## Density of states near the Fermi level, mean nearest-neighbour distance, surface energy and work function in films with (110) faces

The following table contains the density of states near the Fermi level, mean nearest-neighbour distance, surface energy and work function of 9 films with (110) faces. None of the values are measured. They were obtained from calculations with r2SCAN+SOC in the unnamed plane-wave code.

```
crystal        crystal structure    film  DOS within 0.2 eV of the Fermi level (states/eV per atom)  mean nearest-neighbour distance (Å)  surface energy (J/m²)  work function (eV)
Ra(110)                      bcc  17.9 Å                                                       1.08                                 4.51                   0.28               2.344
PbBi(110)                 P4/mmm  15.0 Å                                                       0.56                                 3.35                   0.30               3.991
La2BiTe(110)            I4_1/amd   9.2 Å                                                       0.60                                 3.21                   0.85               3.048
InAs(110)              rock salt  16.0 Å                                                       0.53                                 2.77                   0.59               4.746
Mg2TaPt3(110)             P4/mmm   8.1 Å                                                       0.56                                 2.71                   1.92               4.463
VRh8(110)                 I4/mmm  11.3 Å                                                       1.25                                 2.60                   2.47               4.828
TaAlCu2(110)              P4/mmm  10.1 Å                                                       0.56                                 2.54                   1.99               4.433
VRu(110)               CsCl type   4.2 Å                                                       0.98                                 2.47                   2.43               4.706
TaVC2(110)                P4/mmm   6.5 Å                                                       0.62                                 2.09                   1.55               3.734
```

Crystals with a larger work function tend to have a higher surface energy as well, although the relation is not strict. The comparison of InAs(110) with TaAlCu2(110) runs against this pattern. Although InAs(110) has a larger work function (4.746 eV versus 4.433 eV), its surface energy of 0.59 J/m² is lower than that of TaAlCu2(110) (1.99 J/m²). The same kind of departure appears when PbBi(110) is compared with La2BiTe(110). At 3.991 eV, the work function of PbBi(110) is larger than that of La2BiTe(110), which is 3.048 eV, but the surface energy of PbBi(110), at 0.30 J/m², is lower than the value of 0.85 J/m² for La2BiTe(110). The crystals InAs(110) and VRu(110) have nearly the same work function (4.746 eV and 4.706 eV), but clearly different values of surface energy (0.59 J/m² and 2.43 J/m²).